## Computed mean nearest-neighbour distances of crystals that contain aluminium

I computed mean nearest-neighbour distances for 12 crystals that contain aluminium with MS2, using GPAW. The results are in the table. The mean atomic mass is not a calculated result. It follows from the formula.

| crystal | mean atomic mass (u) | mean nearest-neighbour distance (Å) |
|---|---|---|
| Al2GaP2N (P3m1) | 33.27 | 2.1370 |
| TiTaAl2 (Cmmm) | 70.70 | 2.8082 |
| YAlO3 (R-3c) | 32.78 | 1.9606 |
| Al4CN2O (I-42m) | 20.49 | 1.9108 |
| Al4Ni (C2/m) | 33.32 | 2.5149 |
| AlCo (CsCl type) | 42.96 | 2.4491 |
| AlCoAg (I4mm) | 64.59 | 2.4955 |
| AlGaAg2S4 (I-4) | 55.09 | 2.3404 |
| Y2ScAlO6 (P-6m2) | 34.57 | 2.0144 |
| Zr3Al3NiCu2 (P-62m) | 60.04 | 2.5659 |
| ScAl2InN4 (P4mm) | 33.72 | 2.0158 |
| AlPd (CsCl type) | 66.70 | 2.6421 |

The mean nearest-neighbour distance is largest for TiTaAl2, with 2.8082 Å, and smallest for Al4CN2O, with 1.9108 Å. Where the mean atomic mass is higher, the mean nearest-neighbour distance is mostly larger as well. Compare AlGaAg2S4 and Al4Ni. The mean atomic mass of AlGaAg2S4 is higher (55.09 u against 33.32 u), but its mean nearest-neighbour distance, 2.3404 Å, is smaller than that of Al4Ni, 2.5149 Å. I see one more departure in Y2ScAlO6 and Al2GaP2N. Although Y2ScAlO6 has the higher mean atomic mass at 34.57 u (Al2GaP2N: 33.27 u), the mean nearest-neighbour distance of Y2ScAlO6 is smaller, at 2.0144 Å compared with 2.1370 Å for Al2GaP2N.